# Band gaps of crystals that contain rubidium

The band gaps given here for 7 crystals that contain rubidium are results of LDA (VWN) calculations run in FLEUR MaX-R8.1. The geometries used here come from an earlier relaxation with PBEsol. The mean atomic mass column is derived from the formula, not from the calculations. LDA (VWN) usually gives band gaps that are smaller than the measured values.

| crystal | mean atomic mass (u) | band gap (eV) |
|---|---|---|
| Rb2PdF6 (Fm-3m) | 43 | 2.18 |
| RbLiSe (P4/nmm) | 57 | 2.21 |
| RbLaO2 (R-3m) | 64 | 3.28 |
| Rb4PCl (P-6m2) | 68 | 0.00 |
| RbAgO (P4/nmm) | 70 | 0.45 |
| RbIn (Fd-3m) | 100 | 0.00 |
| Rb2Hg7 (P-3m1) | 175 | 0.00 |

Most crystals with a larger band gap show a lower mean atomic mass. RbLaO2 and Rb2PdF6 are one exception to this tendency: RbLaO2 has the larger band gap (3.28 eV against 2.18 eV), yet its mean atomic mass is higher (64 u against 43 u).